This table covers 9 crystals of two elements. Their Fermi velocity and density of states near the Fermi level were calculated with r2SCAN using GPAW. The geometries used here come from an earlier relaxation with PBE. Mean atomic masses in the table come directly from the formulas, not from the calculations.

| crystal | mean atomic mass (u) | mean Fermi velocity (×10⁵ m/s) | DOS within 0.2 eV of the Fermi level (states/eV per atom) |
|---|---|---|---|
| Pt2Si (I4/mmm) | 139.4 | 11.14 | 0.240 |
| AlSn (C2/m) | 72.8 | 9.87 | 0.506 |
| GaSe (NiAs type) | 74.3 | 8.38 | 0.284 |
| HfN (zinc blende) | 96.2 | 7.78 | 0.302 |
| TaAl (Cmmm) | 104.0 | 5.99 | 0.350 |
| PtGe2 (P6/mmm) | 113.4 | 5.96 | 0.705 |
| PtTe2 (CdI2 type) | 150.1 | 5.39 | 0.381 |
| HfRh3 (Cu3Au type) | 121.8 | 4.56 | 0.823 |
| CoSi2 (P6/mmm) | 38.4 | 3.48 | 0.895 |

Pt2Si shows the highest Fermi velocity in the table (11.14 ×10⁵ m/s), while CoSi2 shows the lowest (3.48 ×10⁵ m/s). Crystals with a higher density of states near the Fermi level tend to have a lower Fermi velocity. Compared with HfN, AlSn has a higher density of states near the Fermi level, 0.506 states/eV per atom against 0.302 states/eV per atom. Even so, its Fermi velocity of 9.87 ×10⁵ m/s is higher than that of HfN, 7.78 ×10⁵ m/s.